### Mean nearest-neighbour distance and formation energy in a set of crystals that contain arsenic

This table gathers calculated mean nearest-neighbour distance and formation energy for 18 crystals that contain arsenic. The calculations were done in CP2K with PBE.

| crystal | structure | mean nearest-neighbour distance (Å) | formation energy (eV/atom) |
|---|---|---|---|
| Li2TaAsO6 | P4/m | 1.975 | -1.939 |
| GaIn3As2P2 | R3m | 2.544 | -0.279 |
| CaMgZn4As4 | P2/m | 2.615 | -0.467 |
| Al3AsPN | P3m1 | 2.170 | -0.553 |
| Al4GaIn2As7 | Imm2 | 2.513 | -0.400 |
| Ga5InAs3P3 | P31m | 2.445 | -0.344 |
| Al3InSb2As2 | Fmm2 | 2.584 | -0.272 |
| AlIn3As2P2 | R3m | 2.535 | -0.320 |
| Mg3Pd3As4 | P-43m | 2.595 | -0.270 |
| In5As2P3 | R3m | 2.608 | -0.239 |
| MoAs | NiAs type | 2.570 | -0.148 |
| Al8Sb4As3P | I-4m2 | 2.535 | -0.323 |
| Al2In2As3P | Pmm2 | 2.501 | -0.377 |
| GaAs | P4/mmm | 2.752 | 0.178 |
| CaZn2AsP | P2/m | 2.551 | -0.410 |
| Al2In3Sb4As | R3m | 2.737 | -0.150 |
| Si2SnPbAs2P2 | Cm | 2.630 | 0.081 |
| Al3In3Sb4As2 | Cm | 2.663 | -0.187 |

Of the crystals in the table, GaAs has the largest mean nearest-neighbour distance, at 2.752 Å, and Li2TaAsO6 has the smallest mean nearest-neighbour distance, at 1.975 Å. The mean nearest-neighbour distance and the formation energy mostly rise together here. Not every pair fits. CaMgZn4As4 has a mean nearest-neighbour distance of 2.615 Å and GaIn3As2P2 one of 2.544 Å, so the mean nearest-neighbour distance of CaMgZn4As4 is larger, but the formation energy of CaMgZn4As4 is lower: -0.467 eV/atom, compared with -0.279 eV/atom for GaIn3As2P2.